The table gives minimum direct gap, electron affinity and ionisation energy for 8 films with (11-20) faces, calculated with revPBE+D3(BJ) in VASP. The structures had been relaxed beforehand with PBEsol.

```
crystal	crystal structure	film	minimum direct gap (eV)	electron affinity (eV)	ionisation energy (eV)
GaInN2(11-20)	P3m1	10.1 Å	0.81	4.4	5.211
AlAuTe2(11-20)	R3m	8.9 Å	1.46	3.8	5.189
Al4SbAsP2(11-20)	R3m	4.0 Å	2.00	3.6	5.581
GaInP2(11-20)	P3m1	8.0 Å	1.90	3.6	5.338
KHgSb(11-20)	P6_3/mmc	7.2 Å	0.32	3.4	3.733
Li2AlAuAs2(11-20)	R3m	8.5 Å	0.93	3.3	3.946
CaLiGaAs2(11-20)	P3m1	8.3 Å	0.72	3.3	4.021
Ca2BrCl3(11-20)	P-6m2	11.8 Å	4.33	1.8	6.170
```

The tendency is for the ionisation energy to be higher in crystals whose minimum direct gap is larger. AlAuTe2(11-20) goes against this. Its minimum direct gap is larger than that of GaInN2(11-20) (1.46 eV against 0.81 eV), yet its ionisation energy is lower (5.189 eV against 5.211 eV). Ca2BrCl3(11-20) has the largest minimum direct gap in the table, at 4.33 eV, and KHgSb(11-20) the smallest, at 0.32 eV.